For 9 single layers, the table reports the mean nearest-neighbour distance and in-plane Young's modulus as calculated with PBE in VASP 6.6.1.

```
crystal    mean nearest-neighbour distance (Å)  in-plane Young's modulus (N/m)
IrO2                                     2.031                          130.72
WO2                                      2.057                          231.03
Ge                                       2.377                           51.84
SiGeSe2S2                                2.394                           77.95
NbReS4                                   2.411                          118.84
Ga2SeS                                   2.429                           70.69
ZnCl2                                    2.489                           30.42
TiTeSe                                   2.658                           47.40
As2Te3                                   2.735                           35.15
```

As2Te3 shows the largest mean nearest-neighbour distance in the table, at 2.735 Å, while IrO2 shows the smallest mean nearest-neighbour distance, at 2.031 Å. The table shows a tendency for the in-plane Young's modulus to be lower when the mean nearest-neighbour distance is larger. NbReS4 runs against this trend. Its mean nearest-neighbour distance is larger than that of Ge (2.411 Å against 2.377 Å), yet its in-plane Young's modulus is higher (118.84 N/m against 51.84 N/m). Compare IrO2 and WO2. Their mean nearest-neighbour distances almost agree, 2.031 Å against 2.057 Å, but their in-plane Young's moduli differ clearly, 130.72 N/m against 231.03 N/m.